# Calculated Fermi velocity and Debye temperature of crystals with the fluorite structure

This table holds calculated Fermi velocity and Debye temperature for 7 crystals with the fluorite structure. The calculations used r2SCAN as implemented in VASP.

| crystal | mean Fermi velocity (×10⁵ m/s) | elastic Debye temperature (K) |
|---|---|---|
| MnAl2 | 7.5 | 357.85 |
| LaH2 | 5.4 | 358.77 |
| NiSi2 | 6.8 | 493.53 |
| ScH2 | 5.9 | 809.77 |
| YH2 | 6.8 | 529.69 |
| LuH2 | 7.7 | 421.63 |
| CoGe2 | 6.4 | 314.12 |

Range of the Debye temperature: from 314.12 K for CoGe2 to 809.77 K for ScH2. In this set, the Debye temperature is no guide to the Fermi velocity. The Debye temperature of MnAl2 and of LaH2 is almost equal, 357.85 K against 358.77 K. The Fermi velocity is not: 7.5 ×10⁵ m/s against 5.4 ×10⁵ m/s.